Band gaps of crystals that contain tellurium

Given below are band gaps of 6 crystals that contain tellurium, as calculated with evGW0@r2SCAN using VASP 6.6.1. The crystal structures had been relaxed with a different method, r2SCAN+D3(BJ), before these calculations. No calculation was needed for the mean atomic mass, which follows directly from the formula.

| crystal | band gap (eV) | mean atomic mass (u) |
|---|---|---|
| In2TeSe (P3m1) | 1.01 | 109.05 |
| Ga2TeSe (P3m1) | 1.57 | 86.50 |
| Sn4TeS7 (P3m1) | 1.73 | 68.91 |
| GeBiTe3 (P-31m) | 0.91 | 132.88 |
| Al2TeSe (P3m1) | 2.02 | 65.13 |
| Ga2TeSe (P-3m1) | 1.63 | 86.50 |

Where the band gap is larger, the mean atomic mass is usually lower. Of all entries, Al2TeSe has the largest band gap (2.02 eV) and GeBiTe3 the smallest (0.91 eV).